Calculated degree of spin polarisation near the Fermi level and volume per atom for crystals of three elements

Using VASP 6.6.1 with PBEsol, the degree of spin polarisation near the Fermi level and volume per atom were calculated for 8 crystals of three elements. The table shows the results.

| crystal | structure | degree of spin polarisation (%) | volume per atom (Å³) |
|---|---|---|---|
| TbYGa4 | P6/mmm | 70.68 | 20.2 |
| Ti4Al3Ru | Im-3m | 8.10 | 15.3 |
| TiCo2Ag | P4/mmm | 82.15 | 12.6 |
| Mg4OsN4 | P-43m | 17.34 | 12.4 |
| Co2NiPt | R3m | 67.52 | 11.9 |
| Co2NiPt | P4mm | 74.98 | 11.7 |
| Mn3Co2Ni | Cmmm | 60.72 | 11.4 |
| Co2NiCu | I4/mmm | 72.14 | 10.6 |

At the top of the range of degree of spin polarisation near the Fermi level is TiCo2Ag with 82.15 %. At the bottom is Ti4Al3Ru with 8.10 %. The volume per atom and the degree of spin polarisation near the Fermi level show no clear relation in this table.

Similar volume per atom does not mean similar degree of spin polarisation near the Fermi level. For TiCo2Ag and Mg4OsN4 the volume per atom is 12.6 Å³ and 12.4 Å³, the degree of spin polarisation near the Fermi level 82.15 % and 17.34 %. Averaged over the 5 crystals that contain cobalt, the degree of spin polarisation near the Fermi level is 71.50 %, compared with 32.04 % for the rest.